## Survey of minimum direct gaps across crystals that contain sulfur

The minimum direct gaps tabulated here were calculated for 11 crystals that contain sulfur. The calculations used PBE0@PBE and were run in GPAW 26.7.0. The crystal structures were relaxed beforehand with PBEsol, a different method from the one used for the values here. The mean atomic mass is not a calculated result but follows directly from the chemical formula.

\begin{tabular}{lrr}
\hline
crystal & mean atomic mass (u) & minimum direct gap (eV) \\
\hline
Pb5TeS4 (I4/m) & 129 & 1.141 \\
Cd4TeSe2S (Pmm2) & 96 & 2.033 \\
GaInTeS (Pmn2\_1) & 86 & 2.187 \\
Ca2ZrSnS6 (P2\_1/c) & 48 & 2.270 \\
LiGaS2 (P3m1) & 35 & 2.414 \\
Mg2TeS (R3m) & 52 & 2.931 \\
Zn2Cd2SeS3 (P3m1) & 66 & 2.948 \\
MgZn3S4 (Pm) & 44 & 4.335 \\
SiGeS4 (I-4) & 38 & 4.478 \\
Sr2SO (R-3m) & 56 & 4.731 \\
MgS (rock salt) & 28 & 5.606 \\
\hline
\end{tabular}

Crystals with a larger minimum direct gap tend, on the whole, to have a lower mean atomic mass. Sr2SO and LiGaS2 illustrate an exception: the minimum direct gap of Sr2SO (4.731 eV) is larger than that of LiGaS2 (2.414 eV), but the mean atomic mass of Sr2SO (56 u) is higher than that of LiGaS2 (35 u). Another exception is found in Zn2Cd2SeS3 and Ca2ZrSnS6. Although Zn2Cd2SeS3 has the larger minimum direct gap, at 2.948 eV compared with 2.270 eV, its mean atomic mass is higher, being 66 u against 48 u for Ca2ZrSnS6.